**A survey of surface energy, electron affinity and ionisation energy in films with (110) faces**

What follows is a table of 18 films with (110) faces, each given with its surface energy, electron affinity and ionisation energy. None of these figures was measured: they come from calculations with r2SCAN, carried out in GPAW.

```
crystal	crystal structure	film	surface energy (J/m²)	electron affinity (eV)	ionisation energy (eV)
BP(110)	zinc blende	14.4 Å	2.1	5.1	5.69
ZnO(110)	zinc blende	11.3 Å	1.1	4.6	6.08
ScInN2(110)	P4/mmm	6.8 Å	1.1	3.8	3.83
BeS(110)	zinc blende	5.2 Å	0.8	4.0	6.76
SnS2(110)	I-42d	13.6 Å	0.6	4.9	6.78
Li2S(110)	antifluorite	16.1 Å	0.6	1.6	5.64
MgSnAs2(110)	I-42d	4.3 Å	0.6	4.1	5.68
InSb(110)	zinc blende	7.0 Å	0.5	4.4	4.81
Li2Se(110)	antifluorite	4.3 Å	0.5	1.7	5.39
GaCuS2(110)	I-42d	3.8 Å	0.5	3.3	5.95
ZnSe(110)	zinc blende	11.9 Å	0.4	3.7	5.95
CdSe(110)	zinc blende	8.6 Å	0.4	4.2	5.99
ZnTe(110)	zinc blende	12.8 Å	0.3	3.3	5.42
CsNa2Bi(110)	Heusler	8.6 Å	0.3	2.8	2.82
NaI(110)	rock salt	6.8 Å	0.3	2.0	5.69
Rb2SiF6(110)	Fm-3m	9.2 Å	0.2	0.9	8.48
Na3BrCl2(110)	I4/mmm	11.4 Å	0.2	1.3	6.84
Pb2TeSe(110)	P4mm	12.7 Å	0.2	3.6	4.69
```

No consistent connection between surface energy and ionisation energy can be read from these values. The ionisation energy ranges from 2.82 eV for CsNa2Bi(110) to 8.48 eV for Rb2SiF6(110).